### Calculated maximum gap near the Fermi level and maximum atomic spin moment, phosphorus-doped crystals that contain oxygen

Here we collect maximum gap near the Fermi level and maximum atomic spin moment of 9 phosphorus-doped crystals that contain oxygen, each value calculated with r2SCAN+rVV10 using the unnamed plane-wave code. We take structures that were relaxed beforehand with r2SCAN, not with the method of these calculations.

| crystal | crystal structure | defect | max. gap near the Fermi level (eV) | max. spin moment of an atom (μB) |
|---|---|---|---|---|
| BiFeO3 | R3c | P-doped, cell of 30 atoms | 0.2 | 3.7 |
| Li2MnO3 | C2/m | P-doped, cell of 36 atoms | 0.8 | 2.5 |
| Ba2I2O | Ibam | P-doped, cell of 50 atoms | 1.0 | 0.5 |
| Y2TaNbO8 | C2 | P-doped, cell of 24 atoms | 1.3 | 0.4 |
| CaTiGeO5 | C2/c | P-doped, cell of 32 atoms | 1.2 | 0.4 |
| SrWO4 | I4_1/a | P-doped, cell of 24 atoms | 1.6 | 0.3 |
| ZnWO4 | P2/c | P-doped, cell of 24 atoms | 1.2 | 0.3 |
| Ag3SeNO3 | R3c | P-doped, cell of 32 atoms | 0.9 | 0.2 |
| PbTiO3 | P4mm | P-doped, cell of 40 atoms | 1.9 | 0.1 |

The maximum gap near the Fermi level and the maximum atomic spin moment tend to move in opposite directions: a larger maximum gap near the Fermi level usually comes with a smaller maximum atomic spin moment. Compare P-doped Y2TaNbO8 with P-doped Ag3SeNO3: the maximum gap near the Fermi level of P-doped Y2TaNbO8 is larger (1.3 eV against 0.9 eV), and still its maximum atomic spin moment is larger, at 0.4 μB against 0.2 μB. For the maximum gap near the Fermi level, P-doped PbTiO3 leads the table with 1.9 eV, and P-doped BiFeO3 comes last with 0.2 eV.